Below you'll find minimum direct gaps for 17 crystals of three elements. These are calculated values. I used SIESTA with PBE+D3(BJ). All crystal structures come from an earlier relaxation with PBE. The mean atomic mass follows from the formula alone. The calculations don't give it.

\begin{tabular}{lrrr}
\hline
crystal & structure & mean atomic mass (u) & minimum direct gap (eV) \\
\hline
Zn2SeS & P3m1 & 60 & 1.611 \\
Ga7As6P & R3m & 69 & 0.415 \\
LaLuO3 & Pnma & 72 & 4.144 \\
ZnSiN2 & Pna2\_1 & 30 & 3.647 \\
Ga3AlAs4 & Cm & 67 & 0.542 \\
GaInN2 & R-3m & 53 & 0.472 \\
GaAlSb2 & Pmc2\_1 & 85 & 0.424 \\
Si4SnC5 & Imm2 & 29 & 0.984 \\
CuSbSe2 & Pnma & 86 & 0.697 \\
Al2Ga3Sb5 & I-4m2 & 87 & 0.319 \\
Si5GeN8 & R-3m & 23 & 2.320 \\
Mg3ZnO4 & P4/mmm & 25 & 3.306 \\
InAlN2 & Pmn2\_1 & 42 & 1.067 \\
SiGeO4 & P2\_1 & 27 & 4.411 \\
CuAgS & Cmcm & 68 & 0.363 \\
MgZnO2 & Pmn2\_1 & 30 & 1.927 \\
Al2Ga3As5 & R3m & 64 & 0.729 \\
\hline
\end{tabular}

Minimum direct gap and mean atomic mass tend to go opposite ways. Where the minimum direct gap is larger, the mean atomic mass is usually lower. Compare LaLuO3 with Si4SnC5. LaLuO3 has a larger minimum direct gap (4.144 eV against 0.984 eV). Its mean atomic mass, though, is higher: 72 u against 29 u. The mean minimum direct gap is 3.447 eV for the 4 crystals that contain oxygen. For all others it is 1.045 eV. SiGeO4 has the largest minimum direct gap, at 4.411 eV. Al2Ga3Sb5 has the smallest, at 0.319 eV.